## Surface energy and mean nearest-neighbour distance results for films that contain sodium

The following surface energy and mean nearest-neighbour distance values were obtained from SevenNet 0.13.0 calculations with SevenNet-0. The set comprised 10 films that contain sodium.

```
crystal          crystal structure    film  surface energy (J/m²)  mean nearest-neighbour distance (Å)
NaSb(001)                   P2_1/c  16.4 Å                   0.14                                3.075
NaSrP(10-10)                 P-62m   6.7 Å                   0.58                                2.891
Na2CdFeAs2(001)              P-4m2  21.6 Å                   0.15                                2.811
NaBiTeSe(11-20)                R3m   4.4 Å                   0.18                                2.795
Na5Br4Cl(100)               I4/mmm   4.2 Å                   0.24                                2.790
NaBiSeS(100)                Pmn2_1   4.2 Å                   0.22                                2.758
NaCrSe2(11-20)                R-3m   5.7 Å                   0.56                                2.596
Na3BiO4(010)                  P2/c  13.4 Å                   0.55                                2.216
NaNbO2(11-20)             P6_3/mmc   4.5 Å                   1.44                                2.059
NaLiAl2O4(010)                C2/m   7.1 Å                   1.55                                1.925
```

NaLiAl2O4(010) came out with the highest surface energy, 1.55 J/m². At the other end, NaSb(001) gave 0.14 J/m². In most cases, the crystals with the higher surface energy showed the smaller mean nearest-neighbour distance.

NaSrP(10-10) and NaBiSeS(100) went against this trend. NaSrP(10-10) had the higher surface energy of the two (0.58 J/m² against 0.22 J/m²), yet its mean nearest-neighbour distance was larger: 2.891 Å against 2.758 Å. A mean surface energy of 1.18 J/m² was found for the 3 crystals that contain oxygen, compared with 0.30 J/m² for the remainder.